### Mean nearest-neighbour distance, maximum zone-centre phonon frequency without LO shift and density of crystals that contain tin

The table holds calculated mean nearest-neighbour distance, maximum zone-centre phonon frequency without LO shift and density for 19 crystals that contain tin. The method was MACE-MPA-0, and the program was MACE.

```
crystal      structure  mean nearest-neighbour distance (Å)  max. phonon at Γ, no LO shift (cm⁻¹)  density (g/cm³)
SnAs         rock salt                               2.8804                                  89.6             6.73
Zr4Hf3Sn          Pmm2                               3.1187                                 123.3             9.33
Sn2SeS            Pmmn                               2.9362                                 183.5             5.46
La2SnPbSe6        I4/m                               2.7779                                 196.3             6.08
SnPb4Te3S2        R-3m                               3.1334                                 205.1             7.36
Fe9PtSn2          Cmmm                               2.6435                                 225.1             9.46
FeCoSn2         P6/mmm                               2.6239                                 232.8             8.41
Mn3Ni3Sn2           Pm                               2.5668                                 235.1             8.43
V4GeSn3             Cm                               2.5686                                 254.7             6.75
TiSnS             P3m1                               2.5824                                 302.3             5.53
Li2MnSnS4        I-42m                               2.4243                                 371.9             2.97
MgZn2SnO4         P3m1                               2.0362                                 534.6             5.09
Zr3Sn3N8          Imm2                               2.1342                                 637.1             6.39
Zn3Al2SnO8          Cm                               1.9466                                 646.9             5.29
ScNbSn2O6       P4/mmm                               2.1627                                 695.8             5.63
Ba4CaSn5O15     P4/mmm                               2.2431                                 751.3             6.56
ZrHfSiSnO8        Pmmm                               1.9794                                 837.7             6.42
SrNb2Sn3O9       P-3m1                               2.1209                                 846.4             5.23
Al2Sn2O7          C2/m                               1.8246                                 891.8             4.63
```

SnPb4Te3S2 has the largest mean nearest-neighbour distance in the table, 3.1334 Å. The smallest mean nearest-neighbour distance belongs to Al2Sn2O7, with 1.8246 Å. The mean nearest-neighbour distance and the maximum zone-centre phonon frequency without LO shift mostly move in opposite ways. A crystal with a larger mean nearest-neighbour distance usually has a lower maximum zone-centre phonon frequency without LO shift. The trend fails for Ba4CaSn5O15 and MgZn2SnO4. Their mean nearest-neighbour distance values are 2.2431 Å and 2.0362 Å. Their maximum zone-centre phonon frequency without LO shift values are 751.3 cm⁻¹ and 534.6 cm⁻¹. The maximum zone-centre phonon frequency without LO shift of Ba4CaSn5O15 is higher, although its mean nearest-neighbour distance is larger. SnPb4Te3S2 and SnAs give a second exception. SnPb4Te3S2 has the larger mean nearest-neighbour distance, 3.1334 Å against 2.8804 Å. Yet its maximum zone-centre phonon frequency without LO shift is higher, at 205.1 cm⁻¹ against 89.6 cm⁻¹ for SnAs.